## Crystals that contain molybdenum: minimum direct gap, effective hole mass, formation energy and mean nearest-neighbour distance

The table below lists the minimum direct gap, effective hole mass, formation energy and mean nearest-neighbour distance of 11 crystals that contain molybdenum, calculated with LDA in SIESTA 5.4.2.

| crystal | minimum direct gap (eV) | hole mass (mₑ) | formation energy (eV/atom) | mean nearest-neighbour distance (Å) |
|---|---|---|---|---|
| MoS2 (R3m) | 1.84 | 0.658 | -1.195 | 2.3901 |
| WMoS4 (Cm) | 1.60 | 0.634 | -1.154 | 2.3895 |
| WMo3Se2S6 (Cm) | 1.40 | 0.750 | -1.042 | 2.4113 |
| W2MoSe3S3 (Cm) | 1.36 | 0.735 | -0.851 | 2.4325 |
| Mo2Se3S (P3m1) | 1.27 | 0.894 | -0.807 | 2.4789 |
| Mo4Te2Se3S3 (Pm) | 1.05 | 1.154 | -0.729 | 2.4802 |
| Mo4TeSe6S (Pm) | 1.01 | 1.053 | -0.718 | 2.5077 |
| MoSe2 (R3m) | 1.57 | 0.893 | -0.688 | 2.5281 |
| WMo3Se8 (Imm2) | 1.23 | 0.946 | -0.651 | 2.5287 |
| Mo4Te3Se5 (Pm) | 0.89 | 1.303 | -0.501 | 2.5765 |
| WMoTe4 (Pmmn) | 0.80 | 1.308 | -0.110 | 2.7181 |

Crystals with a larger minimum direct gap tend to have a smaller effective hole mass. MoSe2 and W2MoSe3S3 run against this tendency. MoSe2 has the larger minimum direct gap of the two (1.57 eV against 1.36 eV), yet its effective hole mass is larger (0.893 mₑ against 0.735 mₑ).

The 4 crystals that contain tellurium have a mean effective hole mass of 1.204 mₑ, the remaining ones a mean of 0.787 mₑ. The effective hole mass ranges from 0.634 mₑ for WMoS4 to 1.308 mₑ for WMoTe4.